# The Young's modulus and mean nearest-neighbour distance of crystals that contain indium

For each of 14 crystals that contain indium, the table gives the Young's modulus and mean nearest-neighbour distance, computed with PET-OMat-S+D3(BJ) using the UPET 0.3.1 code.

| crystal | structure | Young's modulus (GPa) | mean nearest-neighbour distance (Å) |
|---|---|---|---|
| Al3Ga4InN8 | R-3m | 351.61 | 2.088 |
| Sc2AlIn2N5 | Cm | 296.51 | 2.174 |
| In5BN6 | P31m | 169.26 | 1.914 |
| Al3In3SbP5 | Cm | 89.16 | 2.423 |
| InF3 | R-3c | 49.44 | 2.102 |
| AlGa2In3Se3S3 | Cm | 46.02 | 2.492 |
| Ga3InSe4 | Pm | 45.54 | 2.495 |
| InBi2SbTe6 | Pm | 43.00 | 3.031 |
| In2AgAsTe2 | I-4m2 | 42.28 | 2.707 |
| GaIn3Se4 | Pm | 39.54 | 2.590 |
| AlInTe2 | P-6m2 | 37.45 | 2.719 |
| InTe | C2/m | 36.76 | 2.873 |
| In6Te2Se3S | Cm | 33.74 | 2.658 |
| In2IBr | Amm2 | 22.49 | 3.120 |

On the whole, crystals with a larger mean nearest-neighbour distance have a lower Young's modulus, though the rule is not strict. The trend is not without exceptions. The mean nearest-neighbour distance of InBi2SbTe6 is larger than that of In6Te2Se3S, 3.031 Å compared with 2.658 Å, but the Young's modulus of InBi2SbTe6 is higher: 43.00 GPa against 33.74 GPa. With a mean nearest-neighbour distance of 2.088 Å, Al3Ga4InN8 nearly matches InF3 at 2.102 Å, yet the two part company on Young's modulus, with 351.61 GPa and 49.44 GPa. A mean Young's modulus of 272.46 GPa for the 3 crystals that contain nitrogen compares with 44.13 GPa for all the others. Of all the crystals here, Al3Ga4InN8 has the highest Young's modulus, at 351.61 GPa, and In2IBr the lowest Young's modulus, at 22.49 GPa.